The following table gives the minimum direct gaps for 12 crystals that contain scandium. These values come from TASK calculations carried out in GPAW. Structural relaxation had been carried out with PBEsol before the present calculations. Mean atomic masses are obtained from the formula and are not results of the calculations.

```
crystal    structure  mean atomic mass (u)  minimum direct gap (eV)
YScN2           C2/m                 40.47                      1.4
YScInN3         Imm2                 48.45                      2.4
YScBN3          Imm2                 31.12                      1.4
YScAlN3         Imm2                 33.81                      2.0
ScGaN2          R-3m                 35.67                      3.8
ScAlO3           R3c                 23.99                      6.0
ScBiTeO2        I4mm                 82.71                      2.4
ScH3O3        P6_3/m                 13.71                      5.6
ScAl7N8         P3m1                 21.62                      4.1
ScGaCu2O4      P-3m1                 38.22                      2.4
Sc2AlN3       I4/mmm                 26.49                      1.2
Cs2NaScF6      Fm-3m                 44.78                      8.5
```

The minimum direct gap is largest for Cs2NaScF6 (8.5 eV) and smallest for Sc2AlN3 (1.2 eV). The mean atomic mass and the minimum direct gap show no clear relation in this set. Calculations of this kind do not show whether all of these crystals can be made, and some exist only on paper.